**Calculated mean nearest-neighbour distance and band gap of crystals that contain oxygen**

The table below lists the mean nearest-neighbour distance and band gap of 9 crystals that contain oxygen, all calculated with PBE in Quantum ESPRESSO.

```json
[
  {"crystal": "Cu2SeO5 (C2/m)", "mean nearest-neighbour distance (Å)": 1.7743, "band gap (eV)": 0.000},
  {"crystal": "TiNbO4 (I-4m2)", "mean nearest-neighbour distance (Å)": 2.0069, "band gap (eV)": 0.000},
  {"crystal": "Ba2MnCrO6 (P4/mmm)", "mean nearest-neighbour distance (Å)": 2.1283, "band gap (eV)": 0.000},
  {"crystal": "VMnO4 (Cmmm)", "mean nearest-neighbour distance (Å)": 1.9080, "band gap (eV)": 0.000},
  {"crystal": "Zr2CuSbO6 (P4/mmm)", "mean nearest-neighbour distance (Å)": 2.2125, "band gap (eV)": 0.309},
  {"crystal": "CrAg6SiO8 (R3)", "mean nearest-neighbour distance (Å)": 1.8569, "band gap (eV)": 0.997},
  {"crystal": "Li2Hf2O5 (P4/mmm)", "mean nearest-neighbour distance (Å)": 2.1496, "band gap (eV)": 1.829},
  {"crystal": "NaNbO3 (Amm2)", "mean nearest-neighbour distance (Å)": 2.0180, "band gap (eV)": 2.195},
  {"crystal": "MgTiO3 (R-3)", "mean nearest-neighbour distance (Å)": 1.9120, "band gap (eV)": 3.585}
]
```

If one sorts the table by band gap, the mean nearest-neighbour distance shows no clear pattern along the list. It should be kept in mind that such calculations say nothing about whether each of these crystals can actually be made. Some of them exist only on paper.